**Calculated elastic constant C44, Poisson's ratio and Young's modulus of crystals that contain silicon**

The elastic constant C44, Poisson's ratio and Young's modulus of 10 crystals that contain silicon were calculated with PBEsol by means of VASP 6.6.1. The values are reported in the table below.

| crystal | structure | C44 (GPa) | Poisson's ratio | Young's modulus (GPa) |
|---|---|---|---|---|
| TaSiBi | P4/nmm | 98.3 | 0.236 | 203.1 |
| Li2HgSiTe4 | I-42m | 7.7 | 0.353 | 26.1 |
| Ca6SiGeO2 | P4/mmm | 53.2 | 0.176 | 127.4 |
| NiSiGe | half-Heusler | 50.4 | 0.363 | 113.0 |
| TiSiC2 | R3m | 24.1 | 0.347 | 173.6 |
| Si3Bi4 | P-43m | 21.6 | 0.317 | 47.4 |
| BaSi2 | CdI2 type | 53.9 | 0.220 | 97.2 |
| SrSi2 | P4_332 | 47.7 | 0.284 | 81.9 |
| HfTiSi | P6_3/mmc | 87.9 | 0.259 | 215.6 |
| ScCu2Si2 | I4/mmm | 87.1 | 0.270 | 184.4 |

In general, a higher elastic constant C44 is accompanied by a lower Poisson's ratio, although the relation is not strict. The tendency does not hold for NiSiGe and Si3Bi4. Here NiSiGe has the higher elastic constant C44 (50.4 GPa, against 21.6 GPa for Si3Bi4), but its Poisson's ratio, 0.363, is higher than the 0.317 found for Si3Bi4. Another deviation is observed for HfTiSi and Ca6SiGeO2. Of the two, the higher elastic constant C44 belongs to HfTiSi, at 87.9 GPa against 53.2 GPa, whereas the Poisson's ratio of HfTiSi is higher, at 0.259 against 0.176.